The table lists the distance to the site's neighbours and change in volume per atom of 11 point defects in crystals that contain indium. All values were calculated with PBE in VASP.

| crystal | crystal structure | defect | mean distance to neighbours (Å) | change in volume (%) |
|---|---|---|---|---|
| In4As3P | Pmm2 | 8.33% Te | 2.935 | 2.29 |
| AlInSbAs | Pmm2 | 25% Cd | 2.717 | 2.19 |
| Al2GaInP4 | P-4m2 | 6.25% Bi | 2.652 | 2.85 |
| Al5InAs6 | P-3m1 | Si-doped, cell of 36 atoms | 2.642 | -0.12 |
| Y2GaInN4 | P-42m | Cd-doped, cell of 32 atoms | 2.330 | 0.12 |
| Ga4InAs5 | R3m | Be-doped, cell of 30 atoms | 2.316 | -2.78 |
| CrInH2O4 | Pm | Sn-doped, cell of 32 atoms | 2.239 | 1.50 |
| AlGa3In2N6 | P3m1 | Cd-doped, cell of 48 atoms | 2.227 | 1.82 |
| ScAl2InN4 | I-4 | Sn-doped, cell of 32 atoms | 2.198 | 0.79 |
| AlGaIn2N4 | Pm | Zn-doped, cell of 32 atoms | 2.114 | 0.84 |
| Al2GaInN4 | Pm | 25% C | 2.058 | 3.69 |

No clear link between the change in volume per atom and the distance to the site's neighbours can be seen here. The change in volume per atom ranges from -2.78 % for Be-doped Ga4InAs5 to 3.69 % for Al2GaInN4 with 25% C.